The rows hold 6 crystals that contain indium. Their band gaps are calculated values, obtained with SCAN in GPAW. The geometries come from an earlier relaxation with r2SCAN+D3(BJ). Unlike the other values, mean atomic mass is taken directly from the formula.

```
crystal,mean atomic mass (u),band gap (eV)
Ga3InTe4,104.3,0.6
GaIn3Te2S2,91.7,0.8
GaIn3Se2S2,79.5,1.0
ScInSe3,79.3,1.3
Ga3InS4,56.5,1.7
ScInS3,51.2,1.8
```

The largest band gap belongs to ScInS3 (1.8 eV), and the smallest band gap to Ga3InTe4 (0.6 eV). Rank the crystals by mean atomic mass, then by band gap. One ranking is the exact reverse of the other.